### Calculated distance to the site's neighbours, change in volume per atom and substitution energy across point defects in crystals that contain platinum

The table lists 9 point defects in crystals that contain platinum. For each one it gives the distance to the site's neighbours, change in volume per atom and substitution energy. All values were calculated with PBEsol in the unnamed plane-wave code.

| crystal | crystal structure | defect | mean distance to neighbours (Å) | change in volume (%) | substitution energy (eV) |
|---|---|---|---|---|---|
| Pt | fcc | Y-doped, cell of 36 atoms | 2.81 | 1.25 | −3.409 |
| Ti2PtIrSi4 | Pm | Zr-doped, cell of 32 atoms | 2.65 | 1.22 | 0.049 |
| TiPtSi | Pnma | Al-doped, cell of 24 atoms | 2.61 | 0.77 | 0.812 |
| AlPt | P2_13 | Ag-doped, cell of 32 atoms | 2.67 | 0.61 | 1.547 |
| Al3Pt2 | P-3m1 | Sn-doped, −0.8% biaxial strain in the (0001) plane, cell of 45 atoms | 2.87 | 0.59 | 1.312 |
| VPt3 | Cu3Au type | Ag-doped, cell of 32 atoms | 2.76 | 0.37 | 1.145 |
| FeCo3Ni3Pt | P-4m2 | Cu-doped, cell of 32 atoms | 2.56 | 0.24 | 0.125 |
| PtMo3 | Pm-3n | Ag-doped, cell of 32 atoms | 2.78 | 0.21 | 1.878 |
| ZnCoPt2O4 | P2/m | N-doped, cell of 32 atoms | 1.93 | 0.01 | 2.646 |

Sort the crystals by substitution energy, and the change in volume per atom mostly falls as you go. The tendency does not hold for Ag-doped AlPt and Cu-doped FeCo3Ni3Pt. With 1.547 eV against 0.125 eV, Ag-doped AlPt has the higher substitution energy, but with 0.61 % against 0.24 %, its change in volume per atom is larger. The change in volume per atom ranges from 0.01 % for N-doped ZnCoPt2O4 up to 1.25 % for Y-doped Pt.